Crystals that contain potassium: computed mean nearest-neighbour distance and density

MACE-MPA-0 calculations with MACE were performed for 9 crystals that contain potassium, and the resulting mean nearest-neighbour distance and density are given in the table. The values of the mean atomic mass are derived from the composition alone and are not results of the calculations. It is not shown by such calculations that all of these crystals can be produced, and several are known only from theory.

```
crystal           mean atomic mass (u)  mean nearest-neighbour distance (Å)  density (g/cm³)
K2TaNbO6 (P4mm)                     45                               2.1280             5.56
K2ReI6 (Fm-3m)                     114                               3.0331             4.57
Rb2KAuO (P4/mmm)                    85                               2.9291             4.31
Rb2KAlF6 (Fm-3m)                    35                               2.1749             3.40
RbKAl2Ge2O8 (P3)                    32                               1.9469             3.26
RbKBrNO8 (I-4m2)                    29                               1.7656             2.65
KInP2S7 (C2)                        40                               2.2142             2.51
Rb2K2SeS4 (Cmm2)                    51                               2.7867             2.47
Rb2KScH6 (Fm-3m)                    26                               2.3213             2.23
```

With 3.0331 Å, the mean nearest-neighbour distance of K2ReI6 is the largest in the set. The smallest mean nearest-neighbour distance, 1.7656 Å, is calculated for RbKBrNO8. A higher mean atomic mass is generally accompanied by a larger mean nearest-neighbour distance, although the trend is not strict. An exception is provided by K2TaNbO6 and Rb2KScH6: K2TaNbO6 has the higher mean atomic mass (45 u against 26 u), yet its mean nearest-neighbour distance is smaller (2.1280 Å against 2.3213 Å).